For 7 crystals that contain lead, the table shows the net spin moment per atom, density of states near the Fermi level and degree of spin polarisation near the Fermi level. These were obtained from PBE calculations in VASP 6.6.1.

| crystal | structure | net moment per atom (μB) | DOS within 0.2 eV of the Fermi level (states/eV per atom) | degree of spin polarisation (%) |
|---|---|---|---|---|
| V6GaPb | Pm-3 | 0.214 | 1.61 | 26.60 |
| CoRePb2O6 | I4/m | 0.214 | 0.44 | 54.39 |
| FePb2 | rutile | 0.447 | 1.07 | 59.29 |
| Co6PbSb | P4/mmm | 0.680 | 1.64 | 79.36 |
| BaZrRuPbO6 | P4mm | 0.215 | 0.32 | 81.16 |
| VPbSO2 | P4/mmm | 0.205 | 0.31 | 84.70 |
| ZrRuPb2O6 | C2/m | 0.200 | 0.30 | 97.55 |

The density of states near the Fermi level of Co6PbSb is 1.64 states/eV per atom, the highest in the table. The density of states near the Fermi level of ZrRuPb2O6 is 0.30 states/eV per atom, the lowest. The net spin moment per atom and the density of states near the Fermi level tend to rise together. Where the net spin moment per atom is larger, the density of states near the Fermi level is mostly higher too.

BaZrRuPbO6 does not fit the pattern when set beside V6GaPb. Its net spin moment per atom is larger (0.215 μB against 0.214 μB). Its density of states near the Fermi level is lower (0.32 states/eV per atom against 1.61 states/eV per atom). Among the crystals, 4 contain oxygen. Their mean density of states near the Fermi level is 0.34 states/eV per atom, against 1.44 states/eV per atom for the rest.